**A table of work function and density of states near the Fermi level for films that contain nitrogen**

The table lists the work function and density of states near the Fermi level of 16 films that contain nitrogen, all calculated with PBEsol in SIESTA. The geometries were taken from an earlier relaxation with r2SCAN, a method different from the one used here.

| crystal | crystal structure | film | work function (eV) | DOS within 0.2 eV of the Fermi level (states/eV per atom) |
|---|---|---|---|---|
| ZrHf3Ti2N6(100) | C2/m | 4.7 Å | 3.073 | 0.60 |
| Nb2CN(100) | Imm2 | 8.9 Å | 3.676 | 0.59 |
| WMoN(100) | I-4m2 | 6.3 Å | 3.876 | 0.58 |
| Ba2N(11-20) | R-3m | 5.9 Å | 0.490 | 0.57 |
| TiMoN2(10-10) | P-3m1 | 7.4 Å | 4.072 | 0.56 |
| Zr3HfN4(100) | Imm2 | 7.9 Å | 3.120 | 0.55 |
| ScTaN2(11-20) | P6_3/mmc | 4.6 Å | 2.970 | 0.54 |
| TaNb2CN2(110) | I4mm | 6.6 Å | 3.087 | 0.53 |
| TiNb2N3(010) | Cmcm | 7.6 Å | 3.338 | 0.47 |
| Ti2CN(11-20) | R-3m | 9.0 Å | 3.351 | 0.47 |
| Hf4N3(100) | I4/mmm | 11.2 Å | 2.506 | 0.46 |
| Ta2W2CN3(100) | Imm2 | 7.3 Å | 4.362 | 0.46 |
| VMoN2(11-20) | P-6m2 | 8.4 Å | 4.075 | 0.45 |
| ZrTiCN(110) | P4/mmm | 4.5 Å | 2.756 | 0.36 |
| ZrN(001) | rock salt | 20.5 Å | 2.141 | 0.35 |
| Ti2NbN3(001) | I4/mmm | 6.4 Å | 3.078 | 0.33 |

At 4.362 eV, the work function of Ta2W2CN3(100) is the largest in the table. At the other end stands Ba2N(11-20), whose work function of 0.490 eV is the smallest. The density of states near the Fermi level does not follow the work function in any clear way here.

If we separate the 3 crystals that contain molybdenum from the rest, their mean work function is 4.008 eV, compared with 2.919 eV for the rest. Although the work function of Zr3HfN4(100) (3.120 eV) is close to that of Ti2NbN3(001) (3.078 eV), their densities of states near the Fermi level differ clearly: 0.55 states/eV per atom against 0.33 states/eV per atom.